Below are the substitution energy, change in volume per atom and distance to the site's neighbours of 13 antimony-doped crystals. The calculations used PET-OMAD-S+D3(BJ) as implemented in UPET 0.3.1.

| crystal | crystal structure | defect | substitution energy (eV) | change in volume (%) | mean distance to neighbours (Å) |
|---|---|---|---|---|---|
| Ti4GeC3 | P-43m | Sb-doped, cell of 32 atoms | -0.109 | 1.5 | 2.531 |
| AlGa2As2P | Imm2 | Sb-doped, cell of 30 atoms | 0.636 | 1.5 | 2.567 |
| SiGe7 | Pmn2_1 | Sb-doped, cell of 32 atoms | 0.691 | 2.2 | 2.608 |
| MgGeP2 | I-42d | Sb-doped, cell of 32 atoms | 0.994 | 1.6 | 2.481 |
| Mo2TeSe3 | P3m1 | Sb-doped, −1.5% biaxial strain in the (0001) plane, cell of 54 atoms | 1.358 | 0.2 | 2.721 |
| Cd2TeSe | R3m | Sb-doped, cell of 28 atoms | 1.465 | -0.1 | 2.689 |
| WMoTe2Se2 | P3m1 | Sb-doped, cell of 24 atoms | 1.500 | 1.0 | 2.713 |
| SnO2 | Cmmm | Sb-doped, +1% biaxial strain in the (110) plane, cell of 24 atoms | 1.576 | 0.2 | 2.045 |
| ZnCd2HgSe3S | Pm | Sb-doped, cell of 32 atoms | 1.628 | 0.9 | 2.646 |
| SiGe3O8 | Pmmm | Sb-doped, cell of 48 atoms | 2.506 | 1.7 | 1.946 |
| Cu2ZnSnS4 | I-42m | Sb-doped, cell of 32 atoms | 2.722 | 3.3 | 2.634 |
| Mg3AsP | Pmm2 | Sb-doped, cell of 30 atoms | 2.959 | 2.1 | 2.754 |
| WMoS4 | P-6m2 | Sb-doped, cell of 24 atoms | 5.527 | 3.2 | 2.527 |

- Sb-doped Mg3AsP has the largest distance to the site's neighbours in the table, 2.754 Å, and Sb-doped SiGe3O8 has the smallest distance to the site's neighbours, 1.946 Å.
- In this table the change in volume per atom and the distance to the site's neighbours show no clear relation.
- The 4 crystals that contain selenium have a mean distance to the site's neighbours of 2.692 Å, the others a mean of 2.455 Å.